The minimum optical phonon frequency, maximum zone-centre phonon frequency without LO shift, density and mean nearest-neighbour distance of crystals of four elements

This table gives 7 crystals of four elements and their minimum optical phonon frequency, maximum zone-centre phonon frequency without LO shift, density and mean nearest-neighbour distance. All values come from SevenNet-0 calculations run in SevenNet.

```json
[
  {"crystal": "Li2Be2GeS", "structure": "P4mm", "min. optical phonon at Γ (cm⁻¹)": -216.6, "max. phonon at Γ, no LO shift (cm⁻¹)": 401.0, "density (g/cm³)": 2.864, "mean nearest-neighbour distance (Å)": 2.36},
  {"crystal": "ZrAl2PbSe6", "structure": "I-42m", "min. optical phonon at Γ (cm⁻¹)": -124.2, "max. phonon at Γ, no LO shift (cm⁻¹)": 310.0, "density (g/cm³)": 5.981, "mean nearest-neighbour distance (Å)": 2.62},
  {"crystal": "TiNiSi2Ge2", "structure": "F222", "min. optical phonon at Γ (cm⁻¹)": -33.0, "max. phonon at Γ, no LO shift (cm⁻¹)": 273.2, "density (g/cm³)": 5.878, "mean nearest-neighbour distance (Å)": 2.62},
  {"crystal": "ScInCu2O4", "structure": "P312", "min. optical phonon at Γ (cm⁻¹)": 33.7, "max. phonon at Γ, no LO shift (cm⁻¹)": 705.9, "density (g/cm³)": 5.325, "mean nearest-neighbour distance (Å)": 1.93},
  {"crystal": "ZrHf4W3C8", "structure": "Cm", "min. optical phonon at Γ (cm⁻¹)": 35.7, "max. phonon at Γ, no LO shift (cm⁻¹)": 648.4, "density (g/cm³)": 12.804, "mean nearest-neighbour distance (Å)": 2.24},
  {"crystal": "LaNiHgSi", "structure": "Cmmm", "min. optical phonon at Γ (cm⁻¹)": 52.6, "max. phonon at Γ, no LO shift (cm⁻¹)": 380.5, "density (g/cm³)": 8.446, "mean nearest-neighbour distance (Å)": 2.56},
  {"crystal": "LuScTa2O8", "structure": "P2", "min. optical phonon at Γ (cm⁻¹)": 91.9, "max. phonon at Γ, no LO shift (cm⁻¹)": 784.6, "density (g/cm³)": 7.956, "mean nearest-neighbour distance (Å)": 1.98}
]
```

Crystals with a larger mean nearest-neighbour distance mostly have a lower maximum zone-centre phonon frequency without LO shift. Compare LuScTa2O8 and ScInCu2O4. The mean nearest-neighbour distance is 1.98 Å for LuScTa2O8 and 1.93 Å for ScInCu2O4. The maximum zone-centre phonon frequency without LO shift is 784.6 cm⁻¹ for LuScTa2O8 and 705.9 cm⁻¹ for ScInCu2O4. So LuScTa2O8 has the larger mean nearest-neighbour distance but the higher maximum zone-centre phonon frequency without LO shift.

The phonon frequencies are given in the table. Any negative entry is an imaginary frequency. Such a frequency indicates that the structure is not stable in this form.